**Summary of mean nearest-neighbour distance, maximum zone-centre phonon frequency without LO shift and density in crystals of space group P-3m1 that contain oxygen**

Using LAMMPS 22 Jul 2025 with rigid-ion Morse, we computed the mean nearest-neighbour distance, maximum zone-centre phonon frequency without LO shift and density of 11 crystals of space group P-3m1 that contain oxygen. The table summarizes the results.

| crystal | mean nearest-neighbour distance (Å) | max. phonon at Γ, no LO shift (cm⁻¹) | density (g/cm³) |
|---|---|---|---|
| Li2MnO2 | 2.04 | 630 | 3.59 |
| Ba2MgO3 | 2.49 | 518 | 5.87 |
| Gd2O3 | 2.31 | 496 | 8.10 |
| Mg2SnO4 | 1.94 | 808 | 4.42 |
| Sc2O3 | 2.12 | 701 | 3.90 |
| MgZnO2 | 2.10 | 720 | 5.44 |
| MgCu2SiO4 | 1.85 | 1090 | 4.60 |
| Mg2TiO4 | 1.86 | 832 | 3.23 |
| Ca3ZrTi2O9 | 2.09 | 972 | 4.08 |
| Ba2CaTi3O9 | 2.13 | 791 | 5.39 |
| CoNi5O6 | 2.10 | 717 | 6.71 |

The highest maximum zone-centre phonon frequency without LO shift in the table belongs to MgCu2SiO4 (1090 cm⁻¹), the lowest to Gd2O3 (496 cm⁻¹). On the whole, entries whose maximum zone-centre phonon frequency without LO shift is higher show a smaller mean nearest-neighbour distance. Compare Ba2CaTi3O9 and Li2MnO2: Ba2CaTi3O9 has the higher maximum zone-centre phonon frequency without LO shift, 791 cm⁻¹ against 630 cm⁻¹, yet its mean nearest-neighbour distance of 2.13 Å is larger than the 2.04 Å found for Li2MnO2. For the 3 crystals that contain titanium, the mean maximum zone-centre phonon frequency without LO shift is 865 cm⁻¹, compared with 710 cm⁻¹ for all other entries.